Below are 13 crystals of three elements. Their band gap, density and mean nearest-neighbour distance come from TPSS calculations carried out in VASP 6.6.1. Unlike the other columns, the mean atomic mass comes directly from the formula, not from the calculations.

```
crystal                    band gap (eV)  density (g/cm³)  mean nearest-neighbour distance (Å)  mean atomic mass (u)
BaZrO3 (cubic perovskite)            3.3             6.14                                2.281                    55
B6Sb5P (P3m1)                        0.5             5.67                                2.195                    59
Cs2HfCl6 (Fm-3m)                     4.4             3.41                                2.769                    73
GaInN2 (P4/mmm)                      0.0             7.70                                2.252                    53
Pd4Si3Ge (P2_1/m)                    0.0             8.04                                2.467                    73
InPS4 (I-4)                          2.5             2.93                                2.135                    46
Ga3As2P (Imm2)                       0.9             4.83                                2.409                    65
Cd2SeS (P4/mmm)                      0.0             6.34                                2.801                    84
W2MoN3 (P-62c)                       0.0            13.70                                2.188                    84
Ga2SbAs (P-4m2)                      0.0             5.30                                2.548                    84
Zn3Cd4S7 (Imm2)                      1.4             4.45                                2.435                    62
Ta2NbN3 (P-6)                        0.0            11.93                                2.090                    83
TiSiO4 (Imm2)                        3.9             1.80                                1.675                    23
```

A mean band gap of 0.0 eV holds for the 3 crystals that contain nitrogen, against 1.7 eV for the rest. A higher density tends to go with a smaller band gap in this table. For BaZrO3 and Ga3As2P, the density is 6.14 g/cm³ and 4.83 g/cm³, and the band gap is 3.3 eV and 0.9 eV. Here the crystal with the higher density has the larger band gap, against the tendency.